# Table of volume per atom and density for crystals that contain phosphorus

For 9 crystals that contain phosphorus, I computed the volume per atom and density with UPET 0.3.1 at the PET-OMat-S level, and the results are collected in the following table. The mean atomic mass is fixed by the formula of each crystal and is therefore not a calculated result.

| crystal | structure | volume per atom (Å³) | mean atomic mass (u) | density (g/cm³) |
|---|---|---|---|---|
| In4As3P | Cm | 28.851 | 89.4 | 5.144 |
| Ga3In4As6P | R3m | 26.725 | 82.1 | 5.099 |
| In5SbP4 | R3m | 28.272 | 82.0 | 4.815 |
| GaRu2P | P2_1 | 13.949 | 75.7 | 9.013 |
| AlInAsP | R3m | 24.905 | 61.9 | 4.129 |
| GaInP2 | Cm | 23.525 | 61.6 | 4.350 |
| Ga2SbP3 | Imm2 | 22.654 | 59.0 | 4.326 |
| Al3In3P2N4 | Cm | 15.936 | 45.3 | 4.718 |
| Li2PdP2O7 | Imma | 13.049 | 24.5 | 3.120 |

Where one crystal has a higher mean atomic mass than another, its volume per atom is in most cases larger too. The tendency does not hold for GaRu2P and GaInP2. The mean atomic mass is 75.7 u for GaRu2P and 61.6 u for GaInP2, so it is higher for GaRu2P, whereas the volume per atom of GaRu2P (13.949 Å³) is smaller than that of GaInP2 (23.525 Å³). Of the crystals in the table, In4As3P has the largest volume per atom (28.851 Å³) and Li2PdP2O7 the smallest (13.049 Å³). Averaged over the 6 crystals that contain indium, the volume per atom is 24.702 Å³. For the rest of the table, the mean is 16.551 Å³.